### Results for point defects in crystals that contain tellurium: outward shift of the neighbours and gap between filled and empty levels

Listed below are 10 point defects in crystals that contain tellurium with their outward shift of the neighbours and gap between filled and empty levels. All values were computed with PBE+D3(BJ) using VASP 6.6.1.

| crystal | crystal structure | defect | mean outward shift of neighbours (Å) | gap between filled and empty levels (eV) |
|---|---|---|---|---|
| Bi3SbTe6 | R3m | Bi-on-Te antisite (site 4 of 6), cell of 30 atoms | −0.067 | 0.000 |
| WMoTe2S2 | Pmn2_1 | Te-on-W antisite, cell of 24 atoms | 0.189 | 0.000 |
| Mo4TeSe3S4 | P3m1 | Mo vacancy (site 3 of 4), cell of 35 atoms | 0.020 | 0.000 |
| BiSb3Te6 | R3m | Sb vacancy (site 2 of 3), cell of 29 atoms | −0.063 | 0.000 |
| W2TeS3 | Imm2 | S-on-W antisite (site 3 of 3), cell of 24 atoms | 0.034 | 0.000 |
| Sb6Te8Se | Cm | Se-on-Te antisite (site 4 of 5), cell of 30 atoms | −0.045 | 0.083 |
| Sb2Te3 | Pnma | Te vacancy (site 3 of 3), cell of 39 atoms | −0.101 | 0.109 |
| Sb6Te5Se4 | Cm | Se-on-Te antisite (site 5 of 5), cell of 30 atoms | −0.086 | 0.119 |
| BiSb3Te4Se2 | R3m | Te vacancy (site 4 of 4), cell of 29 atoms | −0.156 | 0.266 |
| Ga4Te3S | P3m1 | S-on-Te antisite (site 3 of 3), −2% biaxial strain in the (0001) plane, cell of 32 atoms | −0.092 | 0.464 |

A larger gap between filled and empty levels generally goes with a smaller outward shift of the neighbours. Compare the Se-on-Te antisite in Sb6Te8Se and the Bi-on-Te antisite in Bi3SbTe6. The gap between filled and empty levels is larger for the Se-on-Te antisite in Sb6Te8Se (0.083 eV) than for the Bi-on-Te antisite in Bi3SbTe6 (0.000 eV), while the outward shift of the neighbours is larger for the Se-on-Te antisite in Sb6Te8Se (−0.045 Å) than for the Bi-on-Te antisite in Bi3SbTe6 (−0.067 Å).